Calculated formation energy, minimum optical phonon frequency, maximum zone-centre phonon frequency without LO shift and volume per atom of 10 crystals of four elements. Method MACE-MPA-0, program MACE.

| crystal | formation energy (eV/atom) | min. optical phonon at Γ (cm⁻¹) | max. phonon at Γ, no LO shift (cm⁻¹) | volume per atom (Å³) |
|---|---|---|---|---|
| Lu2YScO6 (R32) | -3.5707 | -226 | 621.44 | 13.799 |
| GaInBi2O6 (R3) | -1.5081 | 86 | 547.82 | 14.250 |
| Zr3Hf3N4O6 (Cm) | -2.7895 | 91 | 677.98 | 14.425 |
| Na2NbCuO4 (P-6m2) | -1.7093 | -54 | 764.99 | 13.767 |
| HfNb2CN2 (P3m1) | -1.0872 | 82 | 568.80 | 11.327 |
| HfIn2CdO6 (P-6m2) | -1.9513 | -170 | 605.66 | 14.491 |
| Zr3Al3Cu2Pd (P-62m) | -0.5550 | 102 | 296.75 | 17.223 |
| Ti2NbVN4 (C2/m) | -1.3787 | 34 | 567.07 | 9.643 |
| KBa2Ta3O9 (P-3m1) | -2.9617 | 93 | 630.39 | 13.796 |
| Al2GaInSb4 (Cm) | -0.1481 | 43 | 284.60 | 31.295 |

The highest formation energy belongs to Al2GaInSb4 at -0.1481 eV/atom, the lowest formation energy to Lu2YScO6 at -3.5707 eV/atom. On the whole, the higher the maximum zone-centre phonon frequency without LO shift, the lower the formation energy. Na2NbCuO4 and Lu2YScO6 go against this. Na2NbCuO4 has the higher maximum zone-centre phonon frequency without LO shift (764.99 cm⁻¹ against 621.44 cm⁻¹) but a higher formation energy (-1.7093 eV/atom against -3.5707 eV/atom). For the 6 crystals that contain oxygen, the mean formation energy is -2.4151 eV/atom, compared with -0.7923 eV/atom for the rest.

Phonon frequencies listed as negative are imaginary. Where they occur, the structure is not stable in this form.